HSE06 calculations performed in the unnamed plane-wave code provide the effective electron mass and band gap of the 6 crystals of space group Pm collected here. The crystal structures used here had previously been relaxed with PBEsol.

| crystal | electron mass (mₑ) | band gap (eV) |
|---|---|---|
| Au2SeC2SN2 | 1.087 | 2.84 |
| Ag2SeC2SN2 | 0.510 | 3.11 |
| Li2SeC2SN2 | 1.287 | 5.21 |
| GdY3Ga4O12 | 0.444 | 5.77 |
| GdLu4Y3O12 | 0.454 | 6.15 |
| GdY3Sc4O12 | 1.860 | 6.32 |

The effective electron mass ranges from 0.444 mₑ for GdY3Ga4O12 to 1.860 mₑ for GdY3Sc4O12. Neither a rising nor a falling trend of the effective electron mass with the band gap can be identified in these data.